**The density and volume per atom of crystals that contain arsenic from calculation**

The following table reports calculated values of the density and volume per atom for 17 crystals that contain arsenic, obtained at the MACE-MPA-0 level in MACE 0.3.16. Only the mean atomic mass is independent of the calculations, being determined by the formula alone.

| crystal | density (g/cm³) | volume per atom (Å³) | mean atomic mass (u) |
|---|---|---|---|
| Al3Ga2AsN4 (R3m) | 4.372 | 13.344 | 35.1 |
| CsRbAl2As2O7 (Imm2) | 3.591 | 19.002 | 41.1 |
| In5As2P3 (R3m) | 4.872 | 27.841 | 81.7 |
| Cr2AsP (Pmn2_1) | 6.480 | 13.447 | 52.5 |
| GaIn2AsP2 (Imm2) | 4.710 | 25.635 | 72.7 |
| Al2Ga2Sb3As (P-4m2) | 4.651 | 28.280 | 79.2 |
| AsTe (NiAs type) | 6.501 | 25.864 | 101.3 |
| In3Sb2As (P-3m1) | 6.822 | 26.892 | 110.5 |
| In6As3P2N (P3m1) | 5.235 | 26.160 | 82.5 |
| Al2AsP (F-43m) | 3.025 | 21.942 | 40.0 |
| YMnAs2 (P4/nmm) | 6.404 | 19.038 | 73.4 |
| Ga3In2As5 (C2) | 5.179 | 26.080 | 81.3 |
| Li3ScMo2As2O14 (P-1) | 3.805 | 12.528 | 28.7 |
| Pb2As2O7 (Fd-3m) | 7.814 | 13.064 | 61.5 |
| Cu2AsCl (P3m1) | 5.046 | 19.536 | 59.4 |
| Al7As6P (R3m) | 3.457 | 22.967 | 47.8 |
| SrPd2As2 (I4/mmm) | 7.352 | 20.340 | 90.1 |

In most of these crystals a higher mean atomic mass is matched by a larger volume per atom, although this holds as a tendency rather than a rule. One pair that goes against it is AsTe and Al2Ga2Sb3As. Although AsTe has the higher mean atomic mass, 101.3 u compared with 79.2 u, its volume per atom of 25.864 Å³ is smaller than the 28.280 Å³ of Al2Ga2Sb3As. The comparison of GaIn2AsP2 and YMnAs2 is instructive: their mean atomic masses, 72.7 u and 73.4 u, nearly coincide, yet their volumes per atom of 25.635 Å³ and 19.038 Å³ are clearly apart. Those 3 crystals in the table that contain oxygen show a mean volume per atom of 14.865 Å³, the rest one of 22.669 Å³. At one end of the range of volumes per atom stands Al2Ga2Sb3As with 28.280 Å³, at the other Li3ScMo2As2O14 with 12.528 Å³. It should be kept in mind that such calculations cannot establish whether every one of these crystals can actually be made, and some are known only on paper.